# Minimum direct gap and formation energy of crystals that contain vanadium

The table below lists minimum direct gap and formation energy for 7 crystals that contain vanadium. All values are calculated, using PBEsol in VASP.

```
crystal              minimum direct gap (eV)  formation energy (eV/atom)
Cs2CaV4O12 (P4/mmm)                     2.45                     -2.5469
VPb2BiO6 (Amm2)                         1.25                     -1.6447
NaVS3 (R3c)                             0.54                     -0.7476
VAlSe4 (I-4)                            0.75                     -0.5025
V2Pb3O8 (C2)                            2.71                     -1.9594
Ta3VS10 (P-4)                           0.38                     -0.6009
Cs4LiV2AgO8 (Cm)                        3.12                     -2.0942
```

Crystals with a higher formation energy mostly have a smaller minimum direct gap. It's a tendency, not a rule. VAlSe4 and NaVS3 go against this. VAlSe4 has the higher formation energy of the two (-0.5025 eV/atom against -0.7476 eV/atom), but its minimum direct gap is larger: 0.75 eV against 0.54 eV.